### Computed density of states near the Fermi level and net spin moment per atom for films that contain cobalt

The following table gives density of states near the Fermi level and net spin moment per atom for 13 films that contain cobalt. The values were obtained with r2SCAN, as implemented in VASP. Structural relaxation was done separately, with PBE, before these calculations.

| crystal | crystal structure | film | DOS within 0.2 eV of the Fermi level (states/eV per atom) | net moment per atom (μB) |
|---|---|---|---|---|
| Co2PtRuSi4(100) | – | 9 Å, Pt at the surface | 0.350 | 0.236 |
| MnFe2Co(110) | P4mm | 6.0 Å | 0.808 | 2.742 |
| Fe2CoNi2(100) | – | 7 Å, Co at the surface | 0.904 | 1.853 |
| Al2CoRh(110) | P4/mmm | 8.3 Å | 0.329 | 0.143 |
| CoSe2(001) | Pa-3 | 11.7 Å | 0.244 | 0.333 |
| FeCo(110) | CsCl type | 6.0 Å | 0.601 | 2.338 |
| ZrTiCoSi2(100) | I-4m2 | 5.7 Å | 0.470 | 0.408 |
| Al2CoCuRu2(100) | Cmmm | 8.2 Å | 0.814 | 0.469 |
| CoNi3Pd2(010) | Amm2 | 5.6 Å | 1.140 | 0.845 |
| Al2CoPtRu2(110) | P4mm | 8.2 Å | 0.577 | 0.550 |
| CoRuSi2(100) | P2_1 | 9.2 Å | 0.424 | 0.084 |
| Li2MnCoAs2(001) | P-4m2 | 18.7 Å | 0.477 | 0.831 |
| CoMoSi(110) | half-Heusler | 3.9 Å | 0.508 | 0.281 |

Of the crystals listed, MnFe2Co(110) has the largest net spin moment per atom (2.742 μB) and CoRuSi2(100) the smallest (0.084 μB). In general, the density of states near the Fermi level is higher where the net spin moment per atom is larger.

MnFe2Co(110) and CoNi3Pd2(010) run against this tendency. The net spin moment per atom is 2.742 μB for MnFe2Co(110) and 0.845 μB for CoNi3Pd2(010), but the density of states near the Fermi level of MnFe2Co(110), 0.808 states/eV per atom, is lower than that of CoNi3Pd2(010), 1.140 states/eV per atom. Although the net spin moment per atom of CoNi3Pd2(010) (0.845 μB) is close to that of Li2MnCoAs2(001) (0.831 μB), their density of states near the Fermi level differs clearly: 1.140 states/eV per atom against 0.477 states/eV per atom.